This table holds distance to the site's neighbours, maximum atomic spin moment and gap between filled and empty levels of 8 point defects in crystals that contain chlorine, all worked out by calculation in VASP with r2SCAN.

```
crystal	crystal structure	defect	mean distance to neighbours (Å)	max. spin moment of an atom (μB)	gap between filled and empty levels (eV)
CrClO	–	12.5% N, sheet	1.97	2.906	0.25
InCl3	–	Ti-doped, sheet, cell of 32 atoms	2.44	0.874	0.80
CsCl	rock salt	S-doped, cell of 32 atoms	3.54	0.523	0.00
CdCl2	–	14.3% Sb, sheet	2.85	0.378	1.06
Mg4AsBr3Cl2	P-62m	12.5% Cu	2.59	0.355	0.56
SrCl2	fluorite	Ag-doped, cell of 24 atoms	2.94	0.232	0.00
CsClO3	P2_1/m	12.5% Se	1.67	0.212	1.30
Na6BrClO2	Fm-3m	Se-doped, cell of 40 atoms	3.10	0.129	0.00
```

Crystals with a larger distance to the site's neighbours mostly have a smaller gap between filled and empty levels. CdCl2 with 14.3% Sb and CrClO with 12.5% N are an exception. The distance to the site's neighbours of CdCl2 with 14.3% Sb, 2.85 Å, exceeds that of CrClO with 12.5% N, 1.97 Å, yet the gap between filled and empty levels of CdCl2 with 14.3% Sb is larger: 1.06 eV against 0.25 eV.